Below are 10 sheets that contain tellurium with their energy above the bulk, layer spacing, mean nearest-neighbour distance and band gap. All values were calculated with PBE+D3(BJ) using the unnamed code.

```
crystal	form	energy above the bulk (J/m²)	layer spacing (Å)	mean nearest-neighbour distance (Å)	band gap (eV)
Bi2Sb2Te5S	2 layers	0.4	10.04	2.9364	0.486
ScInTe3	2 layers	0.5	9.98	2.8741	0.000
Bi3Sb3Te5Se4	2 layers	0.4	9.90	2.9580	0.418
Pt2TeSe3	3 layers	0.8	9.77	2.5669	0.000
ScSbTeSe2	2 layers	0.6	9.62	2.8015	0.000
ZrTe2	2 layers	0.6	6.60	2.8909	0.000
MoTeS	3 layers	0.9	6.43	2.5168	0.000
TiTe2	4 layers	0.7	6.42	2.7502	0.000
HfTeSe	5 layers	0.5	6.39	2.7367	0.000
Cu2TeS	2 layers	0.9	5.57	2.3719	0.000
```

On the whole, a larger mean nearest-neighbour distance goes along with a lower energy above the bulk in this table. ScSbTeSe2 and HfTeSe go against the trend. With 2.8015 Å against 2.7367 Å, ScSbTeSe2 has the larger mean nearest-neighbour distance, yet its energy above the bulk of 0.6 J/m² is higher than the 0.5 J/m² of HfTeSe.